The data set covers 13 films that contain germanium. For each crystal it gives work function, mean nearest-neighbour distance and surface energy, calculated with PBE using Quantum ESPRESSO.

| crystal | crystal structure | film | work function (eV) | mean nearest-neighbour distance (Å) | surface energy (J/m²) |
|---|---|---|---|---|---|
| ZrGe(010) | Pnma | 3.9 Å | 3.9 | 2.69 | 1.5 |
| SrZrAl2Ge2(010) | Imm2 | 6.4 Å | 3.7 | 2.66 | 0.8 |
| RbRu2Ge2(010) | Fddd | 5.3 Å | 3.0 | 2.65 | 1.0 |
| NbGe2(0001) | P6_222 | 4.5 Å | 4.3 | 2.64 | 1.6 |
| WSiGe(110) | I4mm | 7.0 Å | 4.4 | 2.55 | 1.9 |
| TiSiGe(001) | C2/c | 4.4 Å | 3.9 | 2.53 | 1.5 |
| Pd2Pt4Ge3(010) | Amm2 | 17.3 Å | 4.8 | 2.51 | 1.3 |
| NiPdGe(001) | P4/nmm | 18.9 Å | 4.3 | 2.44 | 1.0 |
| Pt2SiGe(100) | Pmn2_1 | 5.5 Å | 4.8 | 2.43 | 1.2 |
| CoCuSiGe(010) | Pmn2_1 | 5.6 Å | 4.8 | 2.35 | 1.4 |
| Ni2SiGe(010) | Pmc2_1 | 17.3 Å | 4.3 | 2.31 | 1.9 |
| CoNiSiGe(010) | Pmc2_1 | 17.8 Å | 4.3 | 2.30 | 1.9 |
| Si5Ge2C(100) | I-4 | 7.9 Å | 4.7 | 2.14 | 1.3 |

In this table, mean nearest-neighbour distance and surface energy show no clear relation. The 7 crystals that contain silicon have a mean surface energy of 1.6 J/m². The others have a mean of 1.2 J/m².